We calculated formation energy, density and mean nearest-neighbour distance for 10 crystals that contain nitrogen. The runs used SevenNet-l3i5 in SevenNet. Results are in the table. Mean atomic mass comes from the chemical formula, not from the calculations.

| crystal | structure | formation energy (eV/atom) | density (g/cm³) | mean atomic mass (u) | mean nearest-neighbour distance (Å) |
|---|---|---|---|---|---|
| Si2Ge3SnN8 | Pm | -0.2848 | 4.75 | 36.1 | 1.8105 |
| AlIn3N4 | Cm | -0.2852 | 6.08 | 53.4 | 2.0399 |
| HfNb3N4 | Pm-3m | -1.1462 | 9.52 | 64.2 | 2.2366 |
| GaIn4As4N | I4mm | 0.0911 | 6.42 | 84.3 | 2.5263 |
| Zr2HfCN2 | Immm | -1.5086 | 8.95 | 66.8 | 2.2839 |
| Hf3Mo2N5 | Immm | -1.1720 | 11.75 | 79.7 | 2.2223 |
| Ge5SnN8 | Pm | 0.0005 | 5.25 | 42.4 | 1.8668 |
| CrMoN2 | Cc | -0.4750 | 7.93 | 44.0 | 2.0647 |
| GaBAsN | P3m1 | -0.1880 | 5.37 | 42.4 | 1.7738 |
| YSc2AlN4 | R3m | -1.6041 | 4.71 | 32.7 | 2.2219 |

Sorting by mean atomic mass roughly sorts by density too. A higher mean atomic mass mostly means a higher density. Compare GaIn4As4N and HfNb3N4. Mean atomic mass: 84.3 u and 64.2 u. Density: 6.42 g/cm³ and 9.52 g/cm³. So GaIn4As4N has the higher mean atomic mass but the lower density. GaIn4As4N is less dense than HfNb3N4 although its atoms are heavier. The reason is volume: 21.80 Å³ per atom for GaIn4As4N, against 11.19 Å³ for HfNb3N4. Density is mean atomic mass over volume per atom.

These calculations do not show whether all of these crystals can be made. Some exist only on paper.